### Densities of states near the Fermi level of crystals of space group I4/mmm

In the table, 14 crystals of space group I4/mmm are given with their densities of states near the Fermi level, which were obtained from PBE calculations in VASP. The calculations were done on structures that had previously been relaxed with PBEsol. The mean atomic mass is not a calculated result but follows from the formula.

```
crystal      mean atomic mass (u)  DOS within 0.2 eV of the Fermi level (states/eV per atom)
NiAgRh2                      93.1                                                       1.37
BaFe2As2                     79.8                                                       0.62
RbFe2As2                     69.4                                                       0.79
Na2PbO2                      57.0                                                       0.33
Ba2Fe2S2OF2                  56.1                                                       0.39
Mn3Ga                        58.6                                                       0.82
YRu2P2                       70.6                                                       0.37
Ti2AlCu                      46.6                                                       1.17
Zr4Bi4C                     134.8                                                       0.98
NbH                          47.0                                                       0.53
HfCuGe                      104.9                                                       0.27
TaGa2Ni                      94.8                                                       1.15
Sr2RuS2O2                    53.2                                                       0.47
LaNi2Ge2                     80.3                                                       0.78
```

No clear relation between density of states near the Fermi level and mean atomic mass is seen in this table. The mean density of states near the Fermi level is 1.10 states/eV per atom for the 3 crystals that contain nickel and 0.61 states/eV per atom for all others.